# Density, lattice parameter a, formation energy and band gap of crystals of space group P-3m1 that contain arsenic

We report the density, lattice parameter a, formation energy and band gap of 7 crystals of space group P-3m1 that contain arsenic. The values were obtained from PBEsol calculations in the unnamed plane-wave code.

```
crystal     density (g/cm³)  a (Å)  formation energy (eV/atom)  band gap (eV)
SrMg2As2              3.870  4.396                     -0.9615           1.24
SrCa2As2              3.559  4.779                     -1.1740           1.44
BaMg2As2              4.225  4.463                     -0.9542           1.05
Ba2Ag2BiAs            7.285  4.759                     -0.7109           0.00
EuCd2As2              7.304  4.418                     -0.6364           0.00
LaAl2As2              5.163  4.426                     -0.5747           0.00
Mg3As2                3.523  4.259                     -0.6069           0.90
```

The 3 crystals that contain magnesium have a mean band gap of 1.06 eV, compared with 0.36 eV for the others. On the whole, the band gap and the formation energy move in opposite directions, with a larger band gap mostly matching a lower formation energy. Mg3As2 and Ba2Ag2BiAs run against this tendency. Mg3As2 has the larger band gap of the two (0.90 eV against 0.00 eV), yet its formation energy is higher (-0.6069 eV/atom against -0.7109 eV/atom).